For 6 crystals of two elements, the Fermi velocities were calculated with G0W0@PBEsol using VASP 6.6.1, and the results are given in the following table. Relaxation of the crystal structures had been carried out beforehand with PBEsol. The mean atomic mass was determined from the chemical formula and not from the calculations.

\begin{tabular}{lrrr}
\hline
crystal & structure & mean Fermi velocity (×10⁵ m/s) & mean atomic mass (u) \\
\hline
PtRu & P4/mmm & 4.685 & 148.1 \\
WMo & CsCl type & 6.534 & 139.9 \\
TaMo & CsCl type & 7.115 & 138.4 \\
NbMo & CsCl type & 8.308 & 94.4 \\
Pd2Si & antifluorite & 5.433 & 80.3 \\
Ni2Si & antifluorite & 3.932 & 48.5 \\
\hline
\end{tabular}

Of the crystals in the table, NbMo had the highest Fermi velocity, at 8.308 ×10⁵ m/s, and Ni2Si the lowest, at 3.932 ×10⁵ m/s. The values did not reveal any clear connection between the Fermi velocity and the mean atomic mass. For the 3 crystals in the table that contain molybdenum, the Fermi velocity averaged 7.319 ×10⁵ m/s. The remaining crystals averaged 4.683 ×10⁵ m/s.